# Ionisation energy, band gap and mean nearest-neighbour distance of films with (11-20) faces

The table below holds ionisation energy, band gap and mean nearest-neighbour distance for 9 films with (11-20) faces. All values were calculated with PBE using VASP 6.6.1.

| crystal | crystal structure | film | ionisation energy (eV) | band gap (eV) | mean nearest-neighbour distance (Å) |
|---|---|---|---|---|---|
| ZnS(11-20) | P6_3mc | 7.7 Å | 6.20 | 2.586 | 2.292 |
| K4NaCl5(11-20) | R-3m | 4.4 Å | 6.10 | 4.527 | 2.898 |
| GaAlN2(11-20) | R3m | 6.3 Å | 5.73 | 1.928 | 1.854 |
| Zn2TeSe(11-20) | P3m1 | 6.3 Å | 5.65 | 2.053 | 2.481 |
| Cd2TeSe(11-20) | P3m1 | 9.1 Å | 5.59 | 1.467 | 2.685 |
| AlAs(11-20) | wurtzite | 12.1 Å | 5.39 | 1.567 | 2.455 |
| CdPb3S4(11-20) | R-3m | 6.2 Å | 4.78 | 0.496 | 2.639 |
| Sc3AlN4(11-20) | R-3m | 7.8 Å | 3.37 | 0.268 | 2.081 |
| Cs2O(11-20) | – | 8 Å, Cs at the surface | 2.03 | 0.592 | 2.677 |

Of all entries, ZnS(11-20) has the highest ionisation energy and Cs2O(11-20) the lowest (6.20 eV and 2.03 eV). In most rows a higher ionisation energy goes with a larger band gap.

Counterexample: ionisation energy of ZnS(11-20) is higher than that of K4NaCl5(11-20) (6.20 eV, 6.10 eV), yet the band gap of ZnS(11-20) is smaller (2.586 eV, 4.527 eV). The ionisation energy of ZnS(11-20) (6.20 eV) is close to that of K4NaCl5(11-20) (6.10 eV), but their band gap values are 2.586 eV and 4.527 eV.